Crystals that contain oxygen, calculated density and volume per atom

The following table contains calculated density and volume per atom for 11 crystals that contain oxygen. The calculations used PET-MAD-S 1.6 as implemented in UPET 0.3.1. Unlike the other columns, the mean atomic mass is obtained directly from the formula and not from the calculations.

| crystal | structure | density (g/cm³) | mean atomic mass (u) | volume per atom (Å³) |
|---|---|---|---|---|
| GaCuO2 | P6_3/mmc | 6.3 | 41.32 | 10.90 |
| K3W4O12 | Im-3m | 7.3 | 54.98 | 12.45 |
| GaInSnO5 | P2/m | 6.2 | 47.91 | 12.83 |
| ScNbGe2O6 | Amm2 | 4.6 | 37.91 | 13.61 |
| WMoO6 | P2_1 | 5.7 | 46.97 | 13.71 |
| SnPbO3 | P4mm | 9.0 | 74.78 | 13.79 |
| MgCd3O4 | Amm2 | 5.6 | 53.19 | 15.70 |
| AlTlO2 | Fd-3m | 6.8 | 65.84 | 16.00 |
| TaNbW2S7O | Cm | 6.7 | 73.50 | 18.26 |
| BaSrO2 | P-6m2 | 5.7 | 64.24 | 18.72 |
| Hf2S3O | P2_1 | 6.9 | 78.19 | 18.76 |

The table shows a tendency for the mean atomic mass to rise with the density. GaCuO2 and MgCd3O4 are one exception. GaCuO2 has the higher density of the two, 6.3 g/cm³ compared with 5.6 g/cm³, while its mean atomic mass, 41.32 u, is lower than that of MgCd3O4, 53.19 u. Density is the ratio of mean atomic mass to volume per atom, so the larger volume per atom of MgCd3O4 (15.70 Å³, against 10.90 Å³ for GaCuO2) makes it the less dense crystal in spite of its heavier atoms.